For 6 films with (11-20) faces, the electron affinity and ionisation energy were calculated with WC using PySCF 2.15.1, and the values are given below. Relaxation of the crystal structures was carried out earlier with r2SCAN.

```
crystal          crystal structure    film  electron affinity (eV)  ionisation energy (eV)
Al2SbAs(11-20)                 R3m   6.3 Å                     4.9                    5.03
CdHgTeSe(11-20)               P3m1   9.1 Å                     4.3                    5.38
AlTlAsP(11-20)                P3m1  12.3 Å                     4.2                    4.74
AlBSb2(11-20)                  R3m   4.0 Å                     4.1                    5.16
Cd2TeS(11-20)                  R3m   6.5 Å                     3.9                    5.46
Al2InAs3(11-20)               P3m1   4.1 Å                     3.6                    5.41
```

For Al2SbAs(11-20) an electron affinity of 4.9 eV was obtained, the largest in the set, and for Al2InAs3(11-20) one of 3.6 eV, the smallest. A tendency is seen for the ionisation energy to fall as the electron affinity rises: a larger electron affinity mostly goes with a lower ionisation energy. An exception is found in Al2SbAs(11-20) and AlTlAsP(11-20): the electron affinity of Al2SbAs(11-20) is larger (4.9 eV against 4.2 eV), yet its ionisation energy is higher (5.03 eV against 4.74 eV).